### Crystals with the wurtzite structure that contain sulfur: density, formation energy and lattice parameter a

We ran PET-OMat-S calculations in UPET 0.3.1 for 7 crystals with the wurtzite structure that contain sulfur, and the table gives their density, formation energy and lattice parameter a.

| crystal | density (g/cm³) | formation energy (eV/atom) | a (Å) |
|---|---|---|---|
| PtS | 9.842 | -0.0044 | 3.589 |
| HgS | 7.151 | -0.1236 | 4.247 |
| NiS | 4.765 | -0.3243 | 3.461 |
| CdS | 4.583 | -0.6487 | 4.206 |
| ZnS | 4.000 | -0.8182 | 3.849 |
| ZrS | 4.712 | -1.1045 | 3.520 |
| MgS | 2.028 | -1.4281 | 4.057 |

The lattice parameters a do not follow the densities in any recognisable pattern. The largest lattice parameter a in the table belongs to HgS, at 4.247 Å. At the other end is NiS, with 3.461 Å.